The table contains 15 crystals of space group R3 together with their volume per atom and density, which were calculated with PBE in VASP. No calculation was needed for the mean atomic mass, as it was obtained from the formula of each crystal.

```
crystal   mean atomic mass (u)  volume per atom (Å³)  density (g/cm³)
In                         115                 30.41             6.27
Ti3NiSi4                    39                 14.30             4.57
Al3BP4                      27                 16.32             2.74
Ga6H                        60                 17.04             5.84
Al3GaO6                     25                  9.06             4.52
WH3Cl4                      41                 25.13             2.71
ScSb3S                      88                 30.44             4.83
FeCo3Ge4                    65                 12.55             8.65
As3P                        64                 23.32             4.55
Al5InAs6                    58                 24.42             3.96
TiNi3Si4                    42                 12.57             5.55
Mg3BeS                      23                 21.99             1.72
NiPt3Si4                    95                 14.44            10.87
Fe3CoGe4                    65                 12.62             8.50
GeSn3O                      89                 23.70             6.23
```

At the top end, the density of NiPt3Si4 was 10.87 g/cm³. At the bottom end was Mg3BeS, with a density of 1.72 g/cm³. I found that a higher density usually went together with a higher mean atomic mass. The trend was broken by Ti3NiSi4 and Al5InAs6: although the density of Ti3NiSi4 (4.57 g/cm³) was higher than that of Al5InAs6 (3.96 g/cm³), its mean atomic mass (39 u) was lower than that of Al5InAs6 (58 u). The atoms of Al5InAs6 took up more room than those of Ti3NiSi4 (24.42 Å³ against 14.30 Å³ per atom), which made Al5InAs6 less dense even though its atoms were heavier. Another exception was Al3GaO6 compared with WH3Cl4. With 4.52 g/cm³, Al3GaO6 had the higher density (against 2.71 g/cm³ for WH3Cl4), yet we obtained a lower mean atomic mass for Al3GaO6, 25 u against 41 u. The volume per atom explained why WH3Cl4 was less dense than Al3GaO6 despite its heavier atoms: it was 25.13 Å³ for WH3Cl4 against 9.06 Å³ for Al3GaO6. Al3GaO6 and As3P had almost the same density (4.52 g/cm³ and 4.55 g/cm³), but their mean atomic mass differed clearly, at 25 u and 64 u.